Calculated change in volume per atom and distance to the site's neighbours of point defects in crystals that contain tellurium

Listed below are 7 point defects in crystals that contain tellurium. For each, the change in volume per atom and distance to the site's neighbours were calculated with PET-MAD-S 1.6, using UPET.

```
crystal,crystal structure,defect,change in volume (%),mean distance to neighbours (Å)
SrGa2Te4,Cccm,25% La,-1.373,3.4081
Sn2Pb4Te5Se,P3m1,"Ag-doped, cell of 36 atoms",-1.524,3.1465
GaIn3Te4,P-1,"Si-doped, cell of 32 atoms",-1.167,2.9677
PdTe,NiAs type,"Cl-doped, cell of 32 atoms",-0.456,2.9107
PdPtTe2,Pmmm,12.5% Ag,1.307,2.7464
Mg2ZnCdTe4,P1,"Al-doped, cell of 32 atoms",0.548,2.6748
Zn4TeSeS2,Pmm2,"25% Cl, −3% biaxial strain in the (010) plane",2.337,2.5270
```

As a rule, a larger distance to the site's neighbours comes with a smaller change in volume per atom. The trend is clear but not strict. Against the trend, the change in volume per atom of SrGa2Te4 with 25% La is larger than that of Ag-doped Sn2Pb4Te5Se, at -1.373 % against -1.524 %. This holds although the distance to the site's neighbours of SrGa2Te4 with 25% La is larger, at 3.4081 Å against 3.1465 Å. The distance to the site's neighbours ranges from 2.5270 Å for Zn4TeSeS2 with 25% Cl to 3.4081 Å for SrGa2Te4 with 25% La.